## Table: work function and density of states near the Fermi level of films with (11-20) faces that contain nitrogen

Calculated work function and density of states near the Fermi level for 10 films with (11-20) faces that contain nitrogen are tabulated here. Method: PBE, program: VASP 6.6.1. Relaxation was done separately, with PBEsol, ahead of these calculations.

```
crystal           crystal structure   film  work function (eV)  DOS within 0.2 eV of the Fermi level (states/eV per atom)
WN(11-20)                   WC type  4.3 Å                4.41                                                       0.66
WMoN2(11-20)                  P-6m2  8.5 Å                4.38                                                       0.52
Al2InAsN2(11-20)               P3m1  8.7 Å                4.34                                                       0.06
VMoN2(11-20)                  P-6m2  8.5 Å                4.28                                                       0.58
NbN(11-20)                  WC type  8.8 Å                4.06                                                       0.56
VN(11-20)                   WC type  4.1 Å                3.97                                                       1.02
Nb2CN(11-20)                  P-6m2  8.9 Å                3.95                                                       0.65
ZrHfN2(11-20)                 P-6m2  9.4 Å                3.82                                                       0.51
NbMoN2(11-20)                 P-6m2  4.3 Å                3.80                                                       0.61
HfNbCN(11-20)                 P-6m2  7.4 Å                3.08                                                       0.30
```

Knowing the work function of a crystal here says little about its density of states near the Fermi level. The density of states near the Fermi level ranges from 0.06 states/eV per atom for Al2InAsN2(11-20) to 1.02 states/eV per atom for VN(11-20).